Maximum atomic spin moment and gap between filled and empty levels of point defects in crystals that contain potassium

The following table reports the maximum atomic spin moment and gap between filled and empty levels of 11 point defects in crystals that contain potassium. All values were computed at the r2SCAN level with VASP. Structural relaxation had been carried out beforehand using PBEsol.

| crystal | crystal structure | defect | max. spin moment of an atom (μB) | gap between filled and empty levels (eV) |
|---|---|---|---|---|
| KMnF3 | cubic perovskite | Ni-doped, cell of 40 atoms | 4.560 | 1.9 |
| K2MnS2 | Ibam | 25% Ba | 3.961 | 0.3 |
| K2NbSbO6 | Amm2 | 16.7% N | 0.606 | 0.0 |
| RbKNb2O6 | Amm2 | 16.7% N | 0.545 | 0.3 |
| K2PtF6 | P-3m1 | F interstitial, cell of 28 atoms | 0.475 | 0.7 |
| K2SnO3 | Pnma | Sn vacancy, cell of 23 atoms | 0.416 | 0.0 |
| K2SiF6 | Fm-3m | H interstitial, cell of 37 atoms | 0.391 | 4.7 |
| KAlSiO4 | P6_3 | Al interstitial, cell of 43 atoms | 0.273 | 1.8 |
| KLiSnN2 | P-4m2 | Ga-doped, cell of 30 atoms | 0.135 | 0.0 |
| CsKIBr | Pmm2 | Br vacancy, +1% biaxial strain in the (100) plane, cell of 31 atoms | 0.012 | 0.2 |
| RbKIBr | P4/mmm | Br vacancy, cell of 31 atoms | 0.009 | 0.3 |

A comparison of the maximum atomic spin moment with the gap between filled and empty levels reveals no clear trend for the crystals listed. The maximum atomic spin moment is largest for Ni-doped KMnF3 (4.560 μB) and smallest for the Br vacancy in RbKIBr (0.009 μB).